### Transverse speed of sound and Poisson's ratio for crystals that contain silicon

This table lists transverse speed of sound and Poisson's ratio for 16 crystals that contain silicon. All values were calculated with PET-OMAD-S in UPET 0.3.1.

```
crystal            transverse speed of sound (km/s)  Poisson's ratio
SiGe4SnPb2 (I-4)                              1.805           0.3197
Cu2SiO3 (Cmc2_1)                              2.001           0.3586
ZrSi (NiAs type)                              2.896           0.3319
ZrNbSiC (R3m)                                 3.030           0.3400
ZrSi3Ge3C (P3m1)                              3.036           0.3139
BaCaSi4 (P2/m)                                3.111           0.2524
Si3Ge3SnC (Cm)                                3.301           0.2594
SrCaCu4Si4 (Cmmm)                             3.446           0.2229
Co3PdSi4 (R3)                                 3.525           0.3158
Si9Ge2Sn (Cm)                                 3.596           0.2662
W4Si3Ge5 (Imm2)                               3.613           0.1972
Zr2TiMoSi8 (Amm2)                             4.082           0.2492
CaSi2 (R-3m)                                  4.267           0.2119
Ti2WMoSi8 (C222)                              4.398           0.2144
SiSnC2 (R3m)                                  4.457           0.2067
Si8GeC7 (Pm)                                  6.372           0.1948
```

Crystals with a higher transverse speed of sound mostly have a lower Poisson's ratio. Compare Co3PdSi4 with BaCaSi4. The transverse speed of sound of Co3PdSi4, 3.525 km/s, is higher than the 3.111 km/s of BaCaSi4. The Poisson's ratio of Co3PdSi4, 0.3158, is higher than the 0.2524 of BaCaSi4. This goes against the tendency. Si9Ge2Sn and W4Si3Ge5 share almost the same transverse speed of sound: 3.596 km/s against 3.613 km/s. Their Poisson's ratio differs clearly: 0.2662 against 0.1972.